## Table of formation energy, density of states near the Fermi level and density for crystals that contain zirconium

For each of 8 crystals that contain zirconium, the formation energy, density of states near the Fermi level and density were calculated with PBE+D3(BJ) using GPAW and are given in the table below.

```
crystal             formation energy (eV/atom)  DOS within 0.2 eV of the Fermi level (states/eV per atom)  density (g/cm³)
Zr3Te2Se4 (P-3m1)                       -1.194                                                      0.241            6.145
ZrMo2S6 (Cm)                            -1.096                                                      0.609            4.818
ZrWTe2Se2 (P2/m)                        -0.577                                                      0.556            8.134
ZrSeS (R3m)                             -1.362                                                      0.153            4.915
ZrPtTe2Se2 (Pm)                         -0.724                                                      0.155            8.085
ZrTi2Se5S (P3m1)                        -1.243                                                      0.236            5.326
ZrTiBr3Cl3 (P31m)                       -1.687                                                      0.535            3.704
ZrSn2Te3Se3 (P3m1)                      -0.509                                                      0.324            6.380
```

The density is highest for ZrWTe2Se2, at 8.134 g/cm³, and lowest for ZrTiBr3Cl3, at 3.704 g/cm³. Most crystals with a higher density also show a higher formation energy. ZrTi2Se5S departs from the tendency relative to ZrMo2S6: a higher density (5.326 g/cm³ against 4.818 g/cm³) with a lower formation energy (-1.243 eV/atom against -1.096 eV/atom).